The table lists minimum direct gaps for 8 crystals of space group I4/mmm, calculated at the PBE level with Elk. Structures were relaxed beforehand with PBEsol. Mean atomic masses derive from the chemical formulas, not from the calculations.

```
crystal   mean atomic mass (u)  minimum direct gap (eV)
Ba3SeO2                  87.16                      1.8
Rb2MgF4                  38.75                      6.7
CsBrF                    77.27                      2.7
K2MgF4                   25.50                      6.9
Bi2SeO2                 105.79                      1.5
Na2MgF4                  20.90                      6.1
Sc5In2N7                 39.46                      0.2
BaAg2Se2                102.20                      0.8
```

Among these crystals, K2MgF4 shows the largest minimum direct gap and Sc5In2N7 the smallest, with 6.9 eV and 0.2 eV. A higher mean atomic mass tends to go with a smaller minimum direct gap.

Counter to this, the minimum direct gap of Ba3SeO2 (1.8 eV) is larger than that of Sc5In2N7 (0.2 eV), although Ba3SeO2 has the higher mean atomic mass (87.16 u against 39.46 u). Similar mean atomic mass (38.75 u for Rb2MgF4, 39.46 u for Sc5In2N7) does not imply similar minimum direct gap here: 6.7 eV against 0.2 eV.